## Crystals of space group P4/nmm, with calculated lattice parameter a and density

The table listed the lattice parameter a and density of 7 crystals of space group P4/nmm, calculated with CHGNet 0.3.0+D3(BJ) in the chgnet package.

| crystal | a (Å) | density (g/cm³) |
|---|---|---|
| YClO | 3.868 | 4.631 |
| SrBrF | 4.199 | 4.722 |
| BiClO | 3.915 | 7.825 |
| Bi2S2O | 3.971 | 7.904 |
| BiIO | 4.001 | 7.928 |
| BiBrO | 3.936 | 8.140 |
| HfSiSe | 3.477 | 8.319 |

SrBrF showed the largest lattice parameter a in the table (4.199 Å), while the smallest lattice parameter a, 3.477 Å, was found for HfSiSe. No clear relation between the density and the lattice parameter a appeared in this table. The series BiClO 3.915 Å, BiBrO 3.936 Å, BiIO 4.001 Å showed the lattice parameter a increasing steadily as one element moved down its group.